Table: change in volume per atom and gap between filled and empty levels of point defects in crystals that contain oxygen

Calculated change in volume per atom and gap between filled and empty levels for 17 point defects in crystals that contain oxygen are tabulated here. Method: SOGGA, program: VASP 6.6.1.

<table>
<tr><th>crystal</th><th>crystal structure</th><th>defect</th><th>change in volume (%)</th><th>gap between filled and empty levels (eV)</th></tr>
<tr><td>HfO2</td><td>P4_2/nmc</td><td>25% W</td><td>-2.6</td><td>0.84</td></tr>
<tr><td>HfSiO4</td><td>I4_1/amd</td><td>25% V</td><td>-2.4</td><td>0.44</td></tr>
<tr><td>ZrO2</td><td>P2_1/c</td><td>Ni-doped, cell of 24 atoms</td><td>-2.0</td><td>0.95</td></tr>
<tr><td>MgMoO4</td><td>P2/c</td><td>V-doped, cell of 24 atoms</td><td>-1.2</td><td>0.00</td></tr>
<tr><td>Cu2GeO4</td><td>I4_1/amd</td><td>Si-doped, cell of 28 atoms</td><td>-1.0</td><td>0.00</td></tr>
<tr><td>HfNb3O6</td><td>R-3</td><td>Zr-doped, cell of 40 atoms</td><td>0.2</td><td>0.96</td></tr>
<tr><td>TiO2</td><td>P4_2/mnm</td><td>Pt-doped, cell of 24 atoms</td><td>0.8</td><td>0.91</td></tr>
<tr><td>SrTiO3</td><td>I4/mcm</td><td>Se-doped, cell of 40 atoms</td><td>0.9</td><td>0.97</td></tr>
<tr><td>MgO2</td><td>Pa-3</td><td>B-doped, cell of 48 atoms</td><td>1.7</td><td>0.00</td></tr>
<tr><td>CaV2O6</td><td>C2/m</td><td>S-doped, cell of 54 atoms</td><td>2.3</td><td>2.05</td></tr>
<tr><td>CuScO2</td><td>P6_3/mmc</td><td>Y-doped, cell of 32 atoms</td><td>2.4</td><td>2.25</td></tr>
<tr><td>Ba2SnO4</td><td>I4/mmm</td><td>Bi-doped, cell of 35 atoms</td><td>2.5</td><td>0.00</td></tr>
<tr><td>Zn4GeSnO8</td><td>F-43m</td><td>Cd-doped, cell of 28 atoms</td><td>2.5</td><td>0.74</td></tr>
<tr><td>Bi2SeO2</td><td>I4/mmm</td><td>Ta-doped, cell of 25 atoms</td><td>2.9</td><td>0.76</td></tr>
<tr><td>GeO2</td><td>P4_2/mnm</td><td>Au-doped, cell of 24 atoms</td><td>4.5</td><td>0.00</td></tr>
<tr><td>NiO</td><td>R-3m</td><td>Pb-doped, cell of 28 atoms</td><td>5.9</td><td>0.07</td></tr>
<tr><td>AlCuO2</td><td>P6_3/mmc</td><td>25% Pb</td><td>12.1</td><td>0.00</td></tr>
</table>

The change in volume per atom spans -2.6 % (HfO2 with 25% W) to 12.1 % (AlCuO2 with 25% Pb). No clear link between the gap between filled and empty levels and the change in volume per atom is visible here. The 3 crystals that contain hafnium have a mean change in volume per atom of -1.6 %. The others average 2.5 %.